The values of effective hole masses below were calculated, not measured. They cover 10 crystals that contain phosphorus and were obtained with LDA in CP2K. Before these calculations, the structures had been relaxed with r2SCAN. No calculation was needed for the mean atomic mass. The formula gives it.

```
crystal      structure  mean atomic mass (u)  hole mass (mₑ)
AlInP2           P-4m2                    51            0.23
AlGaAsP             Cm                    51            0.21
Al5As4P            R3m                    47            0.26
Al2Ga2InP5        Imm2                    46            0.26
AlGa4P5            R3m                    46            0.21
Al4As3P            R3m                    45            0.27
Al3GaInP5          R3m                    42            0.31
Sc3Al3Ga2P8       Cmm2                    38            1.49
Al3GaP4             Cc                    34            0.29
ScAl2B5P8           Cm                    25            0.34
```

Where the effective hole mass is larger, the mean atomic mass is usually lower. One exception involves AlInP2 and AlGa4P5. Of the two, AlInP2 has the larger effective hole mass, 0.23 mₑ to 0.21 mₑ. Its mean atomic mass, at 51 u, is higher than the 46 u of AlGa4P5.